For each of 10 films that contain antimony, we calculated the minimum direct gap and ionisation energy with HSE06, using VASP 6.6.1, and the results are collected in the table below. Keep in mind that a different method, PBE, was used to relax the crystal structures before these calculations were done.

| crystal | crystal structure | film | minimum direct gap (eV) | ionisation energy (eV) |
|---|---|---|---|---|
| SrSb2O6(11-20) | P-31m | 10.7 Å | 3.581 | 8.37 |
| CuSbS2(010) | Pnma | 9.6 Å | 1.863 | 5.73 |
| In3SbP2(11-20) | P3m1 | 4.4 Å | 2.381 | 5.59 |
| AlGaSbAs(11-20) | P3m1 | 8.5 Å | 1.787 | 5.46 |
| Ga2InSbAs2(11-20) | P3m1 | 4.3 Å | 2.186 | 5.46 |
| AlSb(110) | zinc blende | 19.8 Å | 1.954 | 5.26 |
| In6BiSb3P2(11-20) | – | 7 Å, P at the surface | 0.873 | 5.08 |
| GaIn2Sb3(100) | I-4m2 | 9.2 Å | 1.102 | 4.92 |
| In2SbP(110) | – | 8 Å, Sb at the surface | 1.296 | 4.67 |
| Sb2As3(11-20) | – | 10 Å, Sb at the surface | 0.425 | 4.12 |

The ionisation energy follows the minimum direct gap fairly well here. In most pairs of crystals, the one with the larger minimum direct gap also has the higher ionisation energy. Not every pair follows this pattern. Compare Ga2InSbAs2(11-20) and CuSbS2(010): Ga2InSbAs2(11-20) has the larger minimum direct gap, 2.186 eV to 1.863 eV, and still its ionisation energy, 5.46 eV, is lower than the 5.73 eV of CuSbS2(010). Another exception is found with In2SbP(110) and In6BiSb3P2(11-20). In2SbP(110) has the larger minimum direct gap of the two (1.296 eV against 0.873 eV), yet its ionisation energy is lower than that of In6BiSb3P2(11-20) (4.67 eV against 5.08 eV).